**Computed lattice parameter a and minimum optical phonon frequency for crystals of the Cu3Au type**

What follows are the calculated lattice parameter a and minimum optical phonon frequency of 14 crystals of the Cu3Au type. The method was LDA, and the program was CP2K.

```
crystal  a (Å)  min. optical phonon at Γ (cm⁻¹)
ScAl3    4.021                              243
MnNi3    3.470                              224
Ni3Si    3.427                              212
YAl3     4.176                              179
Ni3Ge    3.486                              168
ZrNi3    3.655                              159
Ni3Sb    3.656                              146
Ni3P     3.418                              142
ZrZn3    3.962                              106
YIn3     4.512                               94
Ag3Hg    4.096                               93
YSn3     4.597                               72
YPb3     4.729                               69
HgSb3    4.687                              -64
```

In most cases, the crystals with the higher minimum optical phonon frequency show the smaller lattice parameter a. ScAl3 and Ni3P go against this tendency. ScAl3 has the higher minimum optical phonon frequency, 243 cm⁻¹ against 142 cm⁻¹. Yet its lattice parameter a is larger, 4.021 Å against 3.418 Å. Split the table in two. The 6 crystals that contain nickel average 3.519 Å in lattice parameter a, and the remaining ones average 4.348 Å. The lattice parameter a spans a range from 3.418 Å for Ni3P to 4.729 Å for YPb3.

Any negative value in the phonon table is an imaginary frequency in disguise. A structure with such a frequency is not stable in the form shown.